## Calculated density and volume per atom of crystals that contain hafnium

The density and volume per atom of 16 crystals that contain hafnium are given in the table below. None of these values is measured: each was calculated with PBE+D3(BJ) in VASP.

```
crystal             density (g/cm³)  volume per atom (Å³)
HfSn3SeS7 (P3m1)                5.1                22.671
HfVS4 (P2/c)                    5.2                18.872
HfGeSeS3 (P3m1)                 5.6                21.152
MgHfO3 (P4mm)                   6.1                13.627
ZrHfTi2Se8 (P2/m)               6.2                22.313
Hf2Sn2Te4SeS3 (Pm)              6.4                27.498
ZrHfVSe6 (P3m1)                 6.5                22.414
ZrHfSe4 (P-3m1)                 6.7                24.262
ZrHf2SnSe8 (P2/m)               6.7                24.725
ZrHf3N4Cl4 (Cm)                 6.7                16.926
Hf4TeSe3S4 (Cm)                 7.0                23.949
ZrHfTe3Se3 (Pm)                 7.2                25.782
HfWSe2S2 (P3m1)                 7.9                20.503
HfTeSe (P2/m)                   8.0                26.627
HfSbCl (P3m1)                   8.0                23.094
HfSiS (P4/nmm)                  8.2                16.170
```

I could not find a clear connection between the volume per atom and the density in these results. The density equals the mean atomic mass divided by the volume per atom, times 1.6605 when the mass is given in u and the volume in Å³, which gives the answer in g/cm³. The 11 crystals that contain selenium have a mean volume per atom of 23.809 Å³, whereas the others have a mean of 17.738 Å³. The volume per atom is largest for Hf2Sn2Te4SeS3, at 27.498 Å³, and smallest for MgHfO3, at 13.627 Å³.